Calculated elastic constant C33, elastic constant C44, shear modulus and elastic constant C13 of crystals of space group I-4

Calculated elastic constant C33, elastic constant C44, shear modulus and elastic constant C13 are tabulated for 15 crystals of space group I-4. Calculations were done with PET-MAD-S 1.6 in UPET 0.3.1.

```
crystal     C33 (GPa)  C44 (GPa)  shear modulus (GPa)  C13 (GPa)
Si5CN8            438     234.94               175.32        200
Si4SnC5           337     207.79               158.91        122
Si5PbN8           332     149.84               117.37        189
HfGe5N8           224     111.47                69.65        153
BeCuSn2As4         95      42.06                29.63         53
Al2CuAgS4          93      33.12                25.35         63
BeHgSn2As4         90      42.30                31.53         46
Ga5Sb4P            84      44.53                34.28         38
La4ZnHgSe8         74      14.41                16.45         36
Li2ZnSiS4          66      34.28                22.70         41
BeSn2PbAs4         64       0.56                 3.85         42
MgCu2SnTe4         58      25.40                16.84         39
AlInAg2Te4         52      19.73                13.99         37
Cd5Te4Se           48      18.77                12.96         34
Li2AlInTe4         39      18.61                12.63         23
```

- Of all entries, Si5CN8 has the highest elastic constant C33 (438 GPa) and Li2AlInTe4 the lowest (39 GPa).
- A higher shear modulus mostly goes with a higher elastic constant C33 here.
- Compare Ga5Sb4P (shear modulus 34.28 GPa, elastic constant C33 84 GPa) with BeCuSn2As4 (shear modulus 29.63 GPa, elastic constant C33 95 GPa). Ga5Sb4P has the higher shear modulus, yet the lower elastic constant C33.
- The mean elastic constant C33 is 331 GPa for the 3 crystals that contain nitrogen and 92 GPa for all others.